Survey of films that contain sulfur: band gap and mean nearest-neighbour distance

This table gives calculated band gap and mean nearest-neighbour distance for 16 films that contain sulfur. The method is AM05, and the program is SIESTA.

| crystal | crystal structure | film | band gap (eV) | mean nearest-neighbour distance (Å) |
|---|---|---|---|---|
| Cd3TeSeS(010) | Cm | 4.3 Å | 2.27 | 2.5511 |
| Ni3S2(10-11) | – | 12 Å, Ni at the surface | 0.00 | 2.2052 |
| Cd2SeS(11-20) | P3m1 | 6.3 Å | 2.08 | 2.5295 |
| Cu3SO2(101) | – | 8 Å, S at the surface | 0.00 | 1.9537 |
| NaBiSeS(11-20) | R3m | 4.1 Å | 2.15 | 2.6354 |
| Ga2Ni7S6(10-11) | – | 12 Å, Ga at the surface | 0.00 | 2.2783 |
| Na4SeS(101) | P4/mmm | 7.7 Å | 2.48 | 2.8424 |
| Al2Ni7S6(10-11) | – | 12 Å, Al at the surface | 0.00 | 2.2251 |
| ZnHgS2(11-20) | R3m | 7.9 Å | 1.74 | 2.3570 |
| Hg2TeS(11-20) | R3m | 6.6 Å | 1.19 | 2.5887 |
| Zn3Cd2S5(11-20) | R3m | 7.8 Å | 2.44 | 2.3415 |
| ZnCd2SeS2(11-20) | P3m1 | 6.2 Å | 2.05 | 2.4180 |
| Ag3SO3(010) | – | 9 Å, S at the surface | 0.00 | 2.0927 |
| KYS2(11-20) | R-3m | 8.1 Å | 2.45 | 2.7484 |
| Ti3Nb3S2O10(100) | – | 10 Å, S at the surface | 0.00 | 2.0080 |
| MgS(001) | rock salt | 15.5 Å | 2.68 | 2.5704 |

Nearly the same mean nearest-neighbour distance does not mean the same band gap, as Hg2TeS(11-20) (2.5887 Å, 1.19 eV) and MgS(001) (2.5704 Å, 2.68 eV) show. Crystals with a larger mean nearest-neighbour distance mostly have a larger band gap as well.

Hg2TeS(11-20) and Zn3Cd2S5(11-20) go against the tendency. With 2.5887 Å against 2.3415 Å, the mean nearest-neighbour distance of Hg2TeS(11-20) is larger, while its band gap, 1.19 eV, is smaller than that of Zn3Cd2S5(11-20), 2.44 eV. A mean band gap of 0.00 eV holds for the 3 crystals that contain oxygen, against 1.66 eV for the rest.